# Ionisation energy, minimum direct gap, electron affinity and surface energy relative to the bulk and H2 of films that contain germanium

Here we list 12 films that contain germanium together with their ionisation energy, minimum direct gap, electron affinity and surface energy relative to the bulk and H2. The values are results of PBEsol calculations that we run in GPAW.

| crystal | crystal structure | film | ionisation energy (eV) | minimum direct gap (eV) | electron affinity (eV) | surface energy against bulk and H2 (J/m²) |
|---|---|---|---|---|---|---|
| Ge2SnC3(010) | Imm2 | 15.0 Å, H-capped | 4.237 | 1.60 | 2.7 | -0.250 |
| SiGe2(100) | C2/m | 11.9 Å, H-capped | 4.370 | 0.89 | 3.5 | 0.285 |
| SiGe(110) | zinc blende | 21.5 Å, H-capped | 4.384 | 0.69 | 3.7 | 0.307 |
| GeSn(110) | zinc blende | 10.8 Å, H-capped | 4.402 | 0.54 | 3.9 | 0.437 |
| SiGe3(11-20) | P3m1 | 9.9 Å, H-capped | 4.508 | 1.33 | 3.4 | 0.318 |
| Si3GeSn2(100) | Imm2 | 6.2 Å, H-capped | 4.596 | 0.99 | 3.6 | 0.267 |
| Si5Ge(100) | Imm2 | 7.7 Å, H-capped | 4.670 | 1.08 | 3.6 | 0.209 |
| Si2Ge3Sn(100) | Pmn2_1 | 6.1 Å, H-capped | 4.709 | 1.36 | 3.3 | 0.273 |
| Si3Ge(11-20) | P3m1 | 7.7 Å, H-capped | 4.816 | 1.99 | 3.2 | 0.223 |
| SiGe5(100) | I-4m2 | 4.0 Å, H-capped | 4.911 | 1.88 | 3.0 | 0.317 |
| SiGe4Sn(11-20) | P3m1 | 4.1 Å, H-capped | 4.932 | 1.97 | 3.1 | 0.294 |
| Ge3Sn(110) | C2/m | 4.0 Å, H-capped | 5.401 | 2.20 | 3.2 | 0.416 |

The table places Ge3Sn(110) at one end of the minimum direct gap range, with 2.20 eV, and GeSn(110) at the other, with 0.54 eV. Crystals with a larger minimum direct gap mostly have a smaller electron affinity. The tendency does not hold for Ge3Sn(110) and Ge2SnC3(010). With 2.20 eV against 1.60 eV, Ge3Sn(110) has the larger minimum direct gap, yet its electron affinity (3.2 eV) is larger than that of Ge2SnC3(010) (2.7 eV).